The volume per atom and density of crystals of space group P4/mmm

Using PBE in VASP 6.6.1, we calculated the volume per atom and density of 9 crystals of space group P4/mmm, and the results are collected in the table below. The mean atomic mass needs no calculation of this kind, as it follows from the formula alone.

\begin{tabular}{lrrr}
\hline
crystal & volume per atom (Å³) & mean atomic mass (u) & density (g/cm³) \\
\hline
Ca2Li2Pb & 29.55 & 60 & 3.4 \\
GeSn5Se6 & 27.04 & 95 & 5.8 \\
MgCd3Se3 & 25.39 & 85 & 5.6 \\
Y2Be2N & 24.55 & 42 & 2.8 \\
MnSb & 19.32 & 88 & 7.6 \\
KF & 17.31 & 29 & 2.8 \\
Os & 16.98 & 190 & 18.6 \\
Tl2Sn2H5 & 16.11 & 72 & 7.5 \\
NiGe & 13.20 & 66 & 8.3 \\
\hline
\end{tabular}

Where the mean atomic mass is higher, the density is usually higher as well. The trend is not without exceptions. The mean atomic mass of GeSn5Se6 is higher than that of NiGe, 95 u compared with 66 u, but the density of GeSn5Se6 is lower: 5.8 g/cm³ against 8.3 g/cm³. The volume per atom explains why GeSn5Se6 falls behind NiGe on density despite its heavier atoms. At 27.04 Å³ against 13.20 Å³, the extra room more than offsets the extra mass.